### Formation energy and maximum zone-centre phonon frequency without LO shift of crystals that contain tin

Below are 10 crystals that contain tin with their formation energy and maximum zone-centre phonon frequency without LO shift. The values come from calculations with PBE, run in GPAW 26.7.0.

| crystal | formation energy (eV/atom) | max. phonon at Γ, no LO shift (cm⁻¹) |
|---|---|---|
| Na2InSn (P6_3/mmc) | −0.1373 | 160.4 |
| Sn3Se2S (P-3m1) | −0.4187 | 191.3 |
| Mg2Sn (antifluorite) | −0.1934 | 210.4 |
| Na2MgSn (P6_3/mmc) | −0.2113 | 228.5 |
| SiGe4Sn3 (P3m1) | 0.1140 | 348.6 |
| Si3Sn (Pmn2_1) | 0.1089 | 471.7 |
| GeSn3O8 (R-3) | −1.4953 | 643.9 |
| SrSnO3 (cubic perovskite) | −2.1670 | 655.1 |
| Sn3N4 (P6_3/m) | 0.3320 | 735.7 |
| SnCO4 (I-4) | −1.1905 | 947.2 |

The maximum zone-centre phonon frequency without LO shift ranges from 160.4 cm⁻¹ for Na2InSn to 947.2 cm⁻¹ for SnCO4. There is no clear link between the maximum zone-centre phonon frequency without LO shift and the formation energy here.